### The elastic constant C11, elastic constant C44 and elastic constant C12 of crystals that contain nitrogen

In this table you will find 14 crystals that contain nitrogen. I computed their elastic constant C11, elastic constant C44 and elastic constant C12 with PBE, running VASP. The mean atomic mass is taken from the formula, so it is not a calculated result like the rest of the table.

```
crystal,C11 (GPa),C44 (GPa),mean atomic mass (u),C12 (GPa)
ScInN2 (P-4m2),219.24,61.6,46.9,66
Ga2AsN (P-4m2),138.47,65.6,57.1,73
Sc3GaN4 (P-43m),176.79,68.9,32.6,125
Mn3PdN (Pm-3m),238.03,71.6,57.0,108
AlBPN (P3m1),361.77,80.8,20.7,78
ScAlIn2N4 (P-42m),195.28,84.0,44.7,119
GaBPN (P3m1),335.30,84.3,31.4,70
YScN2 (P3m1),184.66,101.7,40.5,137
YScN2 (I4_1/amd),334.80,107.2,40.5,88
MgGeN2 (R-3m),425.37,122.2,31.2,108
Sn3N4 (Fd-3m),241.60,123.6,58.9,118
Ge3N4 (I-43d),255.34,145.7,39.1,141
Si5PbN8 (R-3m),509.77,172.5,32.8,124
TcN (NiAs type),535.78,186.8,55.5,142
```

Broadly, I see elastic constant C11 and elastic constant C44 rising and falling together here, in the sense that a higher elastic constant C11 tends to come with a higher elastic constant C44. I would point to AlBPN and Sn3N4 as a case that goes against this. Although AlBPN has the higher elastic constant C11 (361.77 GPa, compared with 241.60 GPa), its elastic constant C44 (80.8 GPa) is lower than that of Sn3N4 (123.6 GPa). Another exception I want to point out is Mn3PdN against YScN2 (P3m1): Mn3PdN has the higher elastic constant C11 (238.03 GPa versus 184.66 GPa), but its elastic constant C44 of 71.6 GPa is lower than the 101.7 GPa of YScN2 (P3m1). Of the crystals in the table, 5 contain scandium. Their mean elastic constant C11 is 222.15 GPa, against 337.94 GPa for the remaining ones.